Calculated c-axis Drude plasma energy, mean nearest-neighbour distance and density for a set of crystals of space group I4/mcm

Listed below are 9 crystals of space group I4/mcm together with their c-axis Drude plasma energy, mean nearest-neighbour distance and density. These quantities were computed with PBEsol, and the calculations were run in VASP.

| crystal | c-axis Drude plasma energy (eV) | mean nearest-neighbour distance (Å) | density (g/cm³) |
|---|---|---|---|
| Sc2Co | 2.5 | 2.675 | 4.61 |
| Na2Li | 5.7 | 3.256 | 0.93 |
| In2Ir | 5.3 | 2.776 | 11.88 |
| Na2Au | 8.1 | 2.947 | 5.48 |
| TaSb2 | 5.0 | 2.886 | 10.89 |
| In2Co | 4.1 | 2.649 | 8.75 |
| In2Rh | 5.1 | 2.750 | 9.42 |
| InAu2 | 7.7 | 2.780 | 13.83 |
| Zr2Si | 4.6 | 2.745 | 6.17 |

The values of the c-axis Drude plasma energy span the interval between 2.5 eV, found for Sc2Co, and 8.1 eV, found for Na2Au. The table shows a tendency for the mean nearest-neighbour distance to increase along with the c-axis Drude plasma energy, such that crystals with a higher c-axis Drude plasma energy mostly have a larger mean nearest-neighbour distance. One deviation concerns In2Ir and TaSb2. The c-axis Drude plasma energy is higher for In2Ir, at 5.3 eV against 5.0 eV, but the mean nearest-neighbour distance of In2Ir, 2.776 Å, is smaller than that of TaSb2, 2.886 Å. For the crystals In2Co 4.1 eV, In2Rh 5.1 eV, In2Ir 5.3 eV, related by substitution of one element down a group of the periodic table, each step brings an increase in the c-axis Drude plasma energy.